Computed values of density, lattice parameter c, effective electron mass and mean nearest-neighbour distance for crystals of space group Pmn2_1

The following values of density, lattice parameter c, effective electron mass and mean nearest-neighbour distance were computed for 7 crystals of space group Pmn2_1. All calculations were performed with rev-vdW-DF2 in Quantum ESPRESSO.

| crystal | density (g/cm³) | c (Å) | electron mass (mₑ) | mean nearest-neighbour distance (Å) |
|---|---|---|---|---|
| GeO | 4.6 | 4.6821 | 0.43 | 1.9355 |
| SnO | 5.8 | 3.8706 | 0.35 | 2.1451 |
| Ge2NCl | 4.5 | 4.2101 | 0.41 | 2.1511 |
| Ge2PBr | 4.5 | 4.5106 | 0.37 | 2.5006 |
| Sn2AsF | 5.4 | 5.1900 | 0.19 | 2.5103 |
| Sn2AsBr | 5.5 | 4.8872 | 0.22 | 2.7857 |
| Pb2TeSe | 8.0 | 4.5230 | 0.14 | 3.0808 |

As a rule, though not without exceptions, the effective electron mass is smaller for those crystals whose mean nearest-neighbour distance is larger. If Ge2NCl is compared with SnO, the tendency is seen to be reversed. The mean nearest-neighbour distance of Ge2NCl (2.1511 Å) is larger than that of SnO (2.1451 Å), whereas its effective electron mass (0.41 mₑ) is larger than that of SnO (0.35 mₑ).